# Films with (10-10) faces compared by surface energy and minimum direct gap

We calculated the surface energy and minimum direct gap of 13 films with (10-10) faces with LDA, using VASP 6.6.1, and collect the values below.

```
crystal,crystal structure,film,surface energy (J/m²),minimum direct gap (eV)
MgS(10-10),P6_3mc,3.4 Å,0.54,3.513
MgTe(10-10),wurtzite,4.0 Å,0.35,2.827
AlAs(10-10),wurtzite,3.4 Å,0.68,2.413
GeS2(10-10),P3_221,11.5 Å,0.07,1.859
ScAlN2(10-10),R-3m,3.5 Å,2.53,1.840
AlP(10-10),wurtzite,16.6 Å,0.95,1.800
Al2GaInO6(10-10),P-3m1,5.4 Å,1.21,1.759
CdTe(10-10),wurtzite,15.7 Å,0.32,1.077
GaAs(10-10),wurtzite,13.7 Å,0.69,0.845
AlInS3(10-10),P6_3/mmc,13.5 Å,0.52,0.764
ZnS(10-10),P6_3mc,4.3 Å,1.01,0.702
B6AsP2N3(10-10),P31m,8.7 Å,0.02,0.604
CdO(10-10),wurtzite,12.4 Å,0.98,0.189
```

The minimum direct gap spans from 0.189 eV for CdO(10-10) to 3.513 eV for MgS(10-10). Across the table, the minimum direct gap and the surface energy vary without a clear connection. GeS2(10-10) and ScAlN2(10-10) nearly match in minimum direct gap (1.859 eV and 1.840 eV). In surface energy they are clearly apart, with 0.07 J/m² for GeS2(10-10) and 2.53 J/m² for ScAlN2(10-10).